### Results for point defects in crystals that contain lead: outward shift of the neighbours and maximum shift of a host atom

Below are the outward shift of the neighbours and maximum shift of a host atom of 18 point defects in crystals that contain lead. All values were calculated with PET-MAD-S 1.6 in UPET.

```
crystal	crystal structure	defect	mean outward shift of neighbours (Å)	max. shift of a host atom (Å)
Pb2SeS	R-3m	Se-on-S antisite, cell of 28 atoms	0.06	0.06
Pb7TeSeS5	R3m	Se-on-S antisite (site 3 of 5), cell of 42 atoms	0.06	0.06
PbS	rock salt	Pb vacancy, cell of 31 atoms	0.07	0.08
AgPb	CsCl type	Ag vacancy, cell of 31 atoms	-0.10	0.10
CaPbB4C4	I422	Ca-on-Pb antisite, cell of 40 atoms	-0.07	0.11
CdPb3Te2Se2	R-3m	Pb-on-Cd antisite, cell of 32 atoms	0.12	0.12
SnPb4Se5	R-3m	Pb vacancy (site 2 of 2), cell of 29 atoms	0.11	0.16
Ge2SnPb2C	P3m1	Ge-on-Sn antisite, cell of 24 atoms	-0.16	0.16
Si5GeSnPb	Cm	Sn-on-Si antisite (site 3 of 3), cell of 32 atoms	0.18	0.19
Si4Ge5Pb	I-4	Pb-on-Ge antisite (next to 4 Si), cell of 30 atoms	0.20	0.20
Pb3SeS2	Immm	Se vacancy, cell of 29 atoms	-0.05	0.26
Si3Pb2C5	C2	C vacancy (site 2 of 3), cell of 29 atoms	0.22	0.28
SnPb4Te3S2	R-3m	S-on-Pb antisite (next to 6 Te), cell of 30 atoms	-0.02	0.33
Na2CdPb	F-43m	Pb vacancy, cell of 31 atoms	-0.18	0.35
HgPbTeS	R3m	Pb-on-Hg antisite, cell of 32 atoms	0.12	0.37
MgSn2Pb2Se5	Imm2	Se-on-Pb antisite (site 2 of 2), cell of 30 atoms	0.08	0.39
HfMoPb2S4	P-6m2	Mo vacancy, cell of 31 atoms	-0.02	0.62
SiGe2Pb	R3m	Pb vacancy, cell of 27 atoms	-0.59	0.78
```

The outward shift of the neighbours and the maximum shift of a host atom did not appear to be related in any clear way here.